Calculated minimum direct gaps for crystals that contain oxygen

Using SIESTA 5.4.2 with RPBE, the minimum direct gaps were calculated for 15 crystals that contain oxygen. The table shows the results. Structures were not relaxed with the method used here but earlier, with PBEsol. Unlike the other columns, the mean atomic mass is not calculated but taken from the formula. Whether each of these crystals can be made is not shown by calculations of this kind, and a few of them exist only on paper.

| crystal | structure | mean atomic mass (u) | minimum direct gap (eV) |
|---|---|---|---|
| ZnSnO3 | R32 | 46 | 1.505 |
| ZrHfO4 | R-3m | 56 | 3.752 |
| LaCuSeO | P4/nmm | 74 | 1.714 |
| HfO2 | P2_1/c | 70 | 4.193 |
| CdSi2GeO7 | C2 | 32 | 3.346 |
| Al2O3 | R-3c | 20 | 6.183 |
| TaV2SbO10 | P4 | 40 | 2.106 |
| MgCO3 | R-3c | 17 | 5.695 |
| CdSi2SnO7 | C2 | 36 | 3.098 |
| NaScO2 | R-3m | 25 | 4.798 |
| GaIn3O6 | R3 | 51 | 1.659 |
| AlInO3 | Cc | 38 | 2.495 |
| KNbO3 | P4mm | 36 | 2.422 |
| WSnO4 | Pnna | 61 | 1.019 |
| TiSi3O8 | P3m1 | 22 | 4.364 |

Of all the crystals listed, Al2O3 has the largest minimum direct gap (6.183 eV) and WSnO4 the smallest (1.019 eV). A larger minimum direct gap mostly goes with a lower mean atomic mass in this table. Against this tendency, HfO2 has a larger minimum direct gap than TaV2SbO10 (4.193 eV against 2.106 eV) and still a higher mean atomic mass (70 u against 40 u). Averaged over the 3 crystals that contain tin, the minimum direct gap is 1.874 eV, compared with 3.561 eV for the rest.